# Mean nearest-neighbour distance and density of states near the Fermi level of films with (11-20) faces that contain gold

This table covers 11 films with (11-20) faces that contain gold. Listed are mean nearest-neighbour distance and density of states near the Fermi level, calculated at the PBE level with SIESTA 5.4.2.

| crystal | crystal structure | film | mean nearest-neighbour distance (Å) | DOS within 0.2 eV of the Fermi level (states/eV per atom) |
|---|---|---|---|---|
| AuPd(11-20) | – | 8 Å, Au at the surface | 2.76 | 0.906 |
| CuAu2Pd3(11-20) | – | 8 Å, Cu at the surface | 2.65 | 0.878 |
| AuPdSnPb(11-20) | – | 8 Å, Pb at the surface | 2.80 | 0.638 |
| NiAuSn2(11-20) | P-3m1 | 10.4 Å | 2.63 | 0.628 |
| AuPdSn2(11-20) | – | 8 Å, Sn at the surface | 2.77 | 0.624 |
| InAuPdSn(11-20) | – | 8 Å, In at the surface | 2.77 | 0.533 |
| ZnAu2Pd3(11-20) | – | 8 Å, Zn at the surface | 2.69 | 0.450 |
| Ag2Au3Hg(11-20) | – | 9 Å, Hg at the surface | 2.87 | 0.333 |
| ZnAg2Au3(11-20) | – | 9 Å, Zn at the surface | 2.79 | 0.319 |
| MgAg2Au3(11-20) | – | 9 Å, Mg at the surface | 2.85 | 0.306 |
| AgAu(11-20) | R-3m | 4.4 Å | 2.91 | 0.271 |

AuPd(11-20) has the highest density of states near the Fermi level, 0.906 states/eV per atom, and AgAu(11-20) the lowest, 0.271 states/eV per atom. Density of states near the Fermi level and mean nearest-neighbour distance tend to move in opposite directions: where density of states near the Fermi level is higher, mean nearest-neighbour distance is usually smaller. The tendency does not hold for AuPdSnPb(11-20) and ZnAu2Pd3(11-20). With density of states near the Fermi level values of 0.638 states/eV per atom and 0.450 states/eV per atom, the mean nearest-neighbour distance of AuPdSnPb(11-20) is larger: 2.80 Å against 2.69 Å.